Table of volume per atom, Poisson's ratio and transverse speed of sound for crystals that contain carbon

Below you find the volume per atom, Poisson's ratio and transverse speed of sound for 10 crystals that contain carbon. The numbers are calculated values. We used PET-MAD-S 1.6 in UPET 0.3.1.

| crystal | volume per atom (Å³) | Poisson's ratio | transverse speed of sound (km/s) |
|---|---|---|---|
| Si5CN8 (I-4) | 8.9 | 0.24 | 7.04 |
| TiVC2 (P4/mmm) | 9.6 | 0.20 | 5.63 |
| Nb2VC3 (Immm) | 10.6 | 0.24 | 4.71 |
| Nb3W3C5 (Cm) | 11.4 | 0.26 | 3.43 |
| Hf2Ta3C5 (R-3m) | 11.6 | 0.24 | 3.36 |
| TiSiC2 (P6_3mc) | 11.7 | 0.26 | 5.37 |
| WMoC (P2_12_12) | 12.4 | 0.33 | 2.94 |
| WMoC (P3m1) | 12.5 | 0.31 | 3.11 |
| GeSn5C4 (Imm2) | 17.9 | 0.25 | 3.10 |
| Y6ZnGaC2 (Fm-3m) | 23.0 | 0.23 | 3.38 |

Compare the transverse speed of sound with the volume per atom. On the whole, a higher transverse speed of sound comes with a smaller volume per atom. Y6ZnGaC2 and WMoC (P2_12_12) break the pattern. Y6ZnGaC2 has the higher transverse speed of sound, at 3.38 km/s against 2.94 km/s. Its volume per atom, 23.0 Å³, is larger than the 12.4 Å³ of WMoC (P2_12_12). Compare Nb3W3C5 with Y6ZnGaC2. The transverse speed of sound is almost equal (3.43 km/s and 3.38 km/s). The volume per atom is not: 11.4 Å³ for Nb3W3C5, 23.0 Å³ for Y6ZnGaC2. The largest volume per atom belongs to Y6ZnGaC2 (23.0 Å³). The smallest volume per atom belongs to Si5CN8 (8.9 Å³).